## Crystals that contain strontium, calculated minimum direct gaps

For 11 crystals that contain strontium, minimum direct gaps were calculated with PBE0@PBE using GPAW and are tabulated below. The crystal structures had been relaxed with PBEsol before these calculations. The mean atomic mass is not calculated but follows from the formula.

```
crystal    structure  minimum direct gap (eV)  mean atomic mass (u)
Sr2NbAlO6     P4/mmm                      3.8                  39.1
SrMg2As2       P-3m1                      3.0                  57.2
SrSe       rock salt                      4.4                  83.3
SrTe       rock salt                      3.9                 107.6
SrLiAs         P-6m2                      2.2                  56.5
SrS        rock salt                      4.7                  59.8
SrAlSiH         P3m1                      2.4                  35.9
SrCaO4          I422                      6.0                  31.9
SrZr2PbO6      Fm-3m                      5.3                  57.3
Sr2PbO4         Pbam                      3.6                  63.8
Sr3AlN3       P6_3/m                      2.1                  47.4
```

The minimum direct gap ranges from 2.1 eV for Sr3AlN3 to 6.0 eV for SrCaO4. The minimum direct gap does not follow the mean atomic mass in any clear way here. Averaged over the 4 crystals that contain oxygen, the minimum direct gap is 4.7 eV. Over the others it is 3.2 eV. For SrLiAs the mean atomic mass is 56.5 u and the minimum direct gap 2.2 eV, for SrZr2PbO6 they are 57.3 u and 5.3 eV. Similar mean atomic mass, clearly different minimum direct gap.